# Calculated electron affinity, ionisation energy and band gap of films with (100) faces

Calculations with PBE+D3 in GPAW gave the electron affinity, ionisation energy and band gap of 13 films with (100) faces, which are listed in the table. All structures were taken from prior relaxations with PBE.

```
crystal            crystal structure                    film  electron affinity (eV)  ionisation energy (eV)  band gap (eV)
Ga3As2P(100)                    Imm2                   6.0 Å                   4.752                    5.16          0.404
InCuSe2(100)                  Pmn2_1                   8.3 Å                   4.279                    4.71          0.432
CdSnO3(100)                     C2/m                  17.4 Å                   6.078                    6.85          0.772
Ga4In2AsP4N(100)                   –   8 Å, N at the surface                   4.224                    5.19          0.971
Ga4In2SbAsP4(100)                  –  8 Å, Sb at the surface                   3.814                    4.98          1.164
Ga2InAsP2(100)                     –  8 Å, As at the surface                   3.884                    5.15          1.266
ZnSnO3(100)                     C2/m                  10.4 Å                   5.137                    6.75          1.612
Ga2O3(100)                      C2/m                  12.1 Å                   5.049                    7.03          1.985
BAsO4(100)                       I-4                   4.6 Å                   3.322                    6.03          2.705
MgH2(100)                     rutile                  13.5 Å                   2.717                    6.11          3.391
CaCdF4(100)                     Pmmn                   5.8 Å                   3.159                    6.77          3.609
SiO2(100)                     rutile                  12.7 Å                   3.923                    8.53          4.610
BeO(100)                    P4_2/mnm                   7.0 Å                   1.186                    6.88          5.697
```

Where the ionisation energy was higher, the band gap was usually larger too. CdSnO3(100) and BAsO4(100) went against this tendency. CdSnO3(100) had the higher ionisation energy (6.85 eV against 6.03 eV), yet its band gap (0.772 eV) was smaller than that of BAsO4(100) (2.705 eV). Likewise, Ga2O3(100) showed the higher ionisation energy (7.03 eV, compared with 6.77 eV for CaCdF4(100)), while its band gap was smaller (1.985 eV, compared with 3.609 eV). With an almost equal ionisation energy, at 6.75 eV and 6.88 eV, ZnSnO3(100) and BeO(100) still differed in the band gap, at 1.612 eV and 5.697 eV. For the 4 entries that contain phosphorus, the mean band gap came to 0.951 eV. For the others it came to 2.757 eV.